The table below lists the calculated distance to the site's neighbours and change in volume per atom of 11 point defects in crystals that contain silicon, obtained with SevenNet-0 in SevenNet.

| crystal | crystal structure | defect | mean distance to neighbours (Å) | change in volume (%) |
|---|---|---|---|---|
| Co3NiSiGe | Pm | 8.33% Pd | 2.65 | 2.5 |
| TiSi | Pnma | 25% Zn, +2.4% biaxial strain in the (100) plane | 2.63 | 1.8 |
| RuSi | CsCl type | Ge-doped, cell of 32 atoms | 2.59 | 0.7 |
| PdPtSi2 | P2_1/m | Fe-doped, −3% biaxial strain in the (010) plane, cell of 32 atoms | 2.58 | −1.3 |
| CdSiP2 | I-42d | Mn-doped, cell of 40 atoms | 2.44 | −0.8 |
| LaFeSi | P4/nmm | Cr-doped, cell of 24 atoms | 2.39 | 0.3 |
| Co3NiSi8 | I4/mmm | 6.25% Ge | 2.36 | 0.9 |
| NiSi2 | I4/mmm | Mn-doped, −0.75% biaxial strain in the (001) plane, cell of 24 atoms | 2.33 | −0.2 |
| SiC | R3m | 4.17% In | 2.15 | 2.3 |
| Si | diamond | B-doped, cell of 32 atoms | 2.14 | −2.0 |
| Si3Ge3N8 | Cc | Ga-doped, cell of 28 atoms | 1.89 | 1.1 |

We find no consistent pattern linking the change in volume per atom to the distance to the site's neighbours in this table. The change in volume per atom spans from −2.0 % for B-doped Si up to 2.5 % for Co3NiSiGe with 8.33% Pd.